Computed mean nearest-neighbour distance, elastic constant C12, longitudinal speed of sound and elastic constant C11 of crystals that contain carbon

Using SevenNet-l3i5 in SevenNet, we computed the mean nearest-neighbour distance, elastic constant C12, longitudinal speed of sound and elastic constant C11 of 14 crystals that contain carbon. The table summarizes these results.

```
crystal    structure  mean nearest-neighbour distance (Å)  C12 (GPa)  longitudinal speed of sound (km/s)  C11 (GPa)
Y6Al2C         Fm-3m                                 2.62       46.7                               4.265       72.9
Cd4CF4        I4/mmm                                 2.32       53.6                               3.963      114.2
Si2Ge3C        I-4m2                                 2.23       56.8                               5.608      119.6
SmB5C           P4mm                                 1.80       62.1                               6.808      328.3
TiTaSiC          R3m                                 2.28       92.9                               5.516      241.0
TaNbSiC          R3m                                 2.33      100.3                               5.568      265.0
SiSn3C4        P-43m                                 2.03      102.6                               6.240      193.0
Hf4VC5          R-3m                                 2.26      129.4                               6.370      461.2
V2SnC       P6_3/mmc                                 2.27      130.3                               5.590      231.0
HfSi4C5          I-4                                 1.91      132.5                               7.788      292.6
Hf2TaC3        P-3m1                                 2.28      147.5                               6.107      477.0
Nb5MoC3N3       P3m1                                 2.20      204.8                               7.230      431.7
Ta4CN3         Pm-3m                                 2.21      219.8                               5.505      595.3
TaNbVC3         I4mm                                 2.14      311.1                               7.747      576.5
```

Y6Al2C has the largest mean nearest-neighbour distance in the table, at 2.62 Å. SmB5C has the smallest, at 1.80 Å. We observe an inverse trend between the longitudinal speed of sound and the mean nearest-neighbour distance. Exceptions may occur. An exception appears for Hf2TaC3 and Ta4CN3. Their longitudinal speeds of sound are 6.107 km/s and 5.505 km/s, so the longitudinal speed of sound of Hf2TaC3 is higher. Their mean nearest-neighbour distances are 2.28 Å and 2.21 Å, so the mean nearest-neighbour distance of Hf2TaC3 is larger.